Properties of crystals that contain iodine: band gaps

This table contains band gaps of 8 crystals that contain iodine, computed at the PBE+D3 level with ABINIT. Structural relaxation had been carried out separately, with PBE+D3(BJ), prior to these calculations. Values of mean atomic mass are taken from the formula and were not calculated.

```
crystal,band gap (eV),mean atomic mass (u)
PbI2 (R-3m),2.2,153.7
BiSbI6 (R3),2.1,136.5
CdI2 (P-3m1),2.2,122.1
Bi2IBrO2 (P4mm),1.6,109.5
Ag4I2BrCl (I4mm),1.0,100.1
Sb2IBrO2 (P4mm),1.3,80.4
In2IBrO2 (P4mm),0.0,78.1
As2IBrO2 (P4mm),0.4,64.8
```

The band gap increases steadily down the group in the series As2IBrO2 0.4 eV, Sb2IBrO2 1.3 eV, Bi2IBrO2 1.6 eV, in which only one element is varied. In general, the mean atomic mass is higher where the band gap is larger. One exception is given by CdI2 and BiSbI6, with values of band gap of 2.2 eV and 2.1 eV and values of mean atomic mass of 122.1 u and 136.5 u. Here the crystal with the larger band gap, CdI2, has the lower mean atomic mass. Among the listed crystals, 5 contain bromine. Their mean band gap is 0.9 eV, compared with 2.2 eV for the rest.